We consider here 6 selenium-doped crystals, whose change in volume per atom, distance to the site's neighbours and substitution energy were computed with LDA in GPAW and are listed in the table that follows.

```
crystal  crystal structure                                                               defect  change in volume (%)  mean distance to neighbours (Å)  substitution energy (eV)
ZrSnS4                Imma                                           Se-doped, cell of 24 atoms                  0.56                            2.699                     0.359
GaP                  I-4m2  Se-doped, +2.4% biaxial strain in the (001) plane, cell of 32 atoms                  0.03                            2.536                     0.454
IrSbS               Pmn2_1                                           Se-doped, cell of 24 atoms                  1.03                            2.515                     0.414
Al4GaP5                I-4                                           Se-doped, cell of 30 atoms                  0.33                            2.498                     0.494
CuS2                  Pa-3                                           Se-doped, cell of 24 atoms                  1.18                            2.176                     0.401
YB4                 P4/mbm                                           Se-doped, cell of 40 atoms                  4.47                            2.049                     7.209
```

The distance to the site's neighbours is largest for Se-doped ZrSnS4, with 2.699 Å, and smallest for Se-doped YB4, with 2.049 Å. Taken as a whole, the table shows the change in volume per atom decreasing as the distance to the site's neighbours increases, albeit not in every case. The tendency does not hold for Se-doped ZrSnS4 and Se-doped GaP. Although the distance to the site's neighbours of Se-doped ZrSnS4 is larger (2.699 Å as against 2.536 Å), its change in volume per atom of 0.56 % is larger than the 0.03 % of Se-doped GaP.